For 9 point defects in crystals that contain phosphorus we computed the maximum atomic spin moment and maximum shift of a host atom at the PBEsol level in VASP. The results are given in the following table.

\begin{tabular}{lrrrr}
\hline
crystal & crystal structure & defect & max. spin moment of an atom (μB) & max. shift of a host atom (Å) \\
\hline
AlGaB2P4 & P3m1 & B-on-P antisite (site 2 of 4), cell of 32 atoms & 0.0 & 0.2 \\
Ba2TlPCl2 & P-6m2 & Tl-on-Ba antisite, cell of 24 atoms & 0.1 & 1.6 \\
MoPO5 & P4/n & P vacancy, cell of 27 atoms & 0.1 & 0.2 \\
GaAlP2 & Cm & Ga vacancy (site 2 of 2), cell of 31 atoms & 0.2 & 0.2 \\
SiP & – & Si-on-P antisite (site 3 of 3), sheet, cell of 36 atoms & 0.2 & 0.1 \\
VPO5 & C2/m & V vacancy, cell of 27 atoms & 0.2 & 1.4 \\
BP & wurtzite & P vacancy, cell of 47 atoms & 0.2 & 0.1 \\
AlGaPN & P3m1 & N interstitial, cell of 37 atoms & 0.3 & 1.2 \\
BPO4 & I-4 & P interstitial, cell of 31 atoms & 0.4 & 0.8 \\
\hline
\end{tabular}

The maximum shift of a host atom does not follow the maximum atomic spin moment in any obvious way here.